**Films that contain platinum compared by work function and density of states near the Fermi level**

Using SIESTA and the LDA method, we computed the work function and density of states near the Fermi level for 9 films that contain platinum, and the table gathers them in one place. The atomic positions and cell shapes come from an earlier relaxation with PBEsol, a different method from the one used for the values themselves.

```
crystal,crystal structure,film,work function (eV),DOS within 0.2 eV of the Fermi level (states/eV per atom)
Ti2Co3Pt15(111),–,"11 Å, Ti at the surface",5.420,1.478
FeNi2Pt(110),Pmmm,6.3 Å,5.408,1.061
PtGe(010),Pnma,7.4 Å,4.933,0.407
CoPt(11-20),R-3m,9.3 Å,4.919,1.291
PtAs2(001),–,"11 Å, As at the surface",4.900,0.409
Pd3PtTe4(10-10),–,"7 Å, Te at the surface",4.851,0.484
NiPtSi2(010),Pmc2_1,11.6 Å,4.777,0.479
NiPtRu2(11-20),P3m1,5.4 Å,4.733,1.516
BaZnGaPt(11-20),R3m,6.6 Å,2.382,0.483
```

There is no evident pattern connecting the density of states near the Fermi level with the work function among these crystals. The largest work function belongs to Ti2Co3Pt15(111) (5.420 eV), while BaZnGaPt(11-20) has the smallest (2.382 eV). Although NiPtSi2(010) and BaZnGaPt(11-20) share almost the same density of states near the Fermi level, 0.479 states/eV per atom and 0.483 states/eV per atom, the work function of NiPtSi2(010) is 4.777 eV and that of BaZnGaPt(11-20) is 2.382 eV.